The table below gives the maximum shift of a host atom and defect formation energy of 7 germanium interstitials. All values were obtained from LDA calculations carried out in CP2K 2026.2.

```
crystal,crystal structure,defect,max. shift of a host atom (Å),defect formation energy (eV)
Si5Ge,I-4m2,"Ge interstitial, cell of 31 atoms",0.149,3.86
Ge2Sn3C,P3m1,"Ge interstitial, cell of 25 atoms",0.732,1.77
Ge2TeS,Pm,"Ge interstitial, cell of 33 atoms",0.798,1.04
Si2GeSn,Pmm2,"Ge interstitial, cell of 33 atoms",0.190,3.07
Sc2Ge2Te5,P-3m1,"Ge interstitial, cell of 37 atoms",0.217,1.13
Ge3Sn,P-4m2,"Ge interstitial, cell of 33 atoms",0.125,3.07
Ge3TeSeS,Cm,"Ge interstitial, cell of 25 atoms",0.567,2.34
```

Of the crystals considered, the Ge interstitial in Ge2TeS has the largest maximum shift of a host atom, at 0.798 Å, whereas the Ge interstitial in Ge3Sn, at 0.125 Å, has the smallest. A larger maximum shift of a host atom is, on the whole, accompanied by a lower defect formation energy. The Ge interstitial in Si5Ge and the Ge interstitial in Ge3Sn depart from this pattern: with 0.149 Å against 0.125 Å, the Ge interstitial in Si5Ge has the larger maximum shift of a host atom, yet its defect formation energy of 3.86 eV is higher than the 3.07 eV found for the Ge interstitial in Ge3Sn.